**Elastic constant C13 and shear modulus of crystals of space group R-3m**

What follows is a table of 19 crystals of space group R-3m together with their elastic constant C13 and shear modulus, each value calculated with PET-OMAD-S in UPET 0.3.1.

```
crystal     C13 (GPa)  shear modulus (GPa)
Ba2PI              18                 13.7
Y6ScGaN8           89                 89.8
CoPtO2            174                103.8
Bi4Se3             32                 16.8
Al3Ag              73                 35.9
Ge4TeS3            52                 35.4
Ca4Cu2PbBi         25                 20.8
YScAl2N4           81                125.2
YSc2InN4           88                113.7
SnPbSe2            40                 22.2
CuInS2             49                 10.9
Sc4GaN5            86                120.3
TaNbAs2           151                 37.4
Ti4NbN5           206                155.7
Ag5Pt3            109                 52.9
KYSe2              23                 24.4
Cu5Pt3            126                 70.2
BaSiF6             29                 26.4
ZrTi4N5           184                153.9
```

The highest shear modulus in this set belongs to Ti4NbN5 (155.7 GPa), and the lowest shear modulus belongs to CuInS2 (10.9 GPa). In general, a higher elastic constant C13 goes along with a higher shear modulus in these crystals, with some exceptions. Not every pair fits the tendency. The elastic constant C13 of TaNbAs2 (151 GPa) is higher than that of YScAl2N4 (81 GPa), but the shear modulus of TaNbAs2, 37.4 GPa, is lower than the 125.2 GPa found for YScAl2N4. A mean shear modulus of 126.4 GPa is found for the 6 crystals that contain nitrogen, and one of 36.2 GPa for the remaining crystals.